**Change in volume per atom, distance to the site's neighbours and substitution energy for a set of arsenic-doped crystals**

The table below lists the change in volume per atom, distance to the site's neighbours and substitution energy of 11 arsenic-doped crystals, as calculated with PET-MAD-S 1.6 in UPET.

| crystal | crystal structure | defect | change in volume (%) | mean distance to neighbours (Å) | substitution energy (eV) |
|---|---|---|---|---|---|
| Ag5HgSn2 | Pm | As-doped, cell of 32 atoms | -0.774 | 3.0187 | 0.375 |
| Ti4AlGeC2 | P-6m2 | As-doped, cell of 32 atoms | -0.378 | 2.8825 | -0.441 |
| Nb3Ge | Pm-3n | As-doped, cell of 32 atoms | -0.235 | 2.8761 | -0.478 |
| Hf2Ge | I4/mcm | As-doped, cell of 24 atoms | -0.079 | 2.7947 | -0.362 |
| NiPt5SiGe3 | Amm2 | As-doped, cell of 30 atoms | 0.187 | 2.5595 | 0.435 |
| Si2Ge3 | Cm | As-doped, cell of 30 atoms | 0.252 | 2.4715 | 0.333 |
| MoP | WC type | As-doped, −0.8% biaxial strain in the (0001) plane, cell of 36 atoms | 0.411 | 2.5049 | 0.972 |
| LaIrP | I4_1md | As-doped, cell of 30 atoms | 0.675 | 2.5251 | 0.458 |
| RhSi | P2_13 | As-doped, cell of 32 atoms | 1.080 | 2.5413 | 1.565 |
| LiPF6 | R-3 | As-doped, cell of 32 atoms | 1.841 | 1.7395 | 3.009 |
| Si2GeC | P3m1 | As-doped, cell of 32 atoms | 5.332 | 2.3662 | 0.160 |

For most pairs of crystals in the table, the one with the larger change in volume per atom has the smaller distance to the site's neighbours. The tendency does not hold for As-doped RhSi and As-doped Si2Ge3. With a change in volume per atom of 1.080 %, As-doped RhSi exceeds As-doped Si2Ge3 (0.252 %) in this respect, but its distance to the site's neighbours of 2.5413 Å is larger than that of As-doped Si2Ge3, which is 2.4715 Å. With 3.0187 Å, As-doped Ag5HgSn2 shows the largest distance to the site's neighbours of the set, while As-doped LiPF6, with 1.7395 Å, shows the smallest. For the subset of 3 crystals that contain phosphorus, the average distance to the site's neighbours amounts to 2.2565 Å, whereas the other crystals give an average of 2.6888 Å. Only neutral defects are treated, and the energies assume that atoms are exchanged with the pure elements.